For 10 films with (110) faces that contain selenium, the ionisation energy, mean nearest-neighbour distance and electron affinity were calculated with LDA in VASP and are given in the table.

```
crystal         crystal structure                     film  ionisation energy (eV)  mean nearest-neighbour distance (Å)  electron affinity (eV)
GaCuSe2(110)                I-42d                    5.9 Å                     5.5                               2.3366                    4.98
Cd2Pb5Se7(110)                  –  15 Å, Cd at the surface                     5.0                               2.8535                    4.98
SnSeS(110)                 I4_1md                    5.3 Å                     5.5                               2.5082                    4.89
Cd2SeS(110)                P4/mmm                    5.5 Å                     5.4                               2.6358                    4.88
Sb4Te5Se(110)                C2/m                   14.2 Å                     4.9                               2.8516                    4.76
SnPbSe2(110)                    –   9 Å, Sn at the surface                     5.1                               2.8067                    4.38
PbSe(110)               rock salt                   17.4 Å                     4.8                               2.8805                    4.25
ZnSe(110)             zinc blende                    9.8 Å                     5.8                               2.3793                    4.05
Pb5SeS4(110)               I4/mmm                    8.8 Å                     4.6                               2.8595                    3.87
BeSe(110)             zinc blende                    7.2 Å                     6.2                               2.1541                    3.77
```

Among these crystals, the mean nearest-neighbour distance is largest for PbSe(110) (2.8805 Å) and smallest for BeSe(110) (2.1541 Å). A higher ionisation energy mostly goes with a smaller mean nearest-neighbour distance in this table. Compared with Sb4Te5Se(110), Cd2Pb5Se7(110) goes against the tendency. Its ionisation energy is higher (5.0 eV against 4.9 eV), but its mean nearest-neighbour distance is larger (2.8535 Å against 2.8516 Å).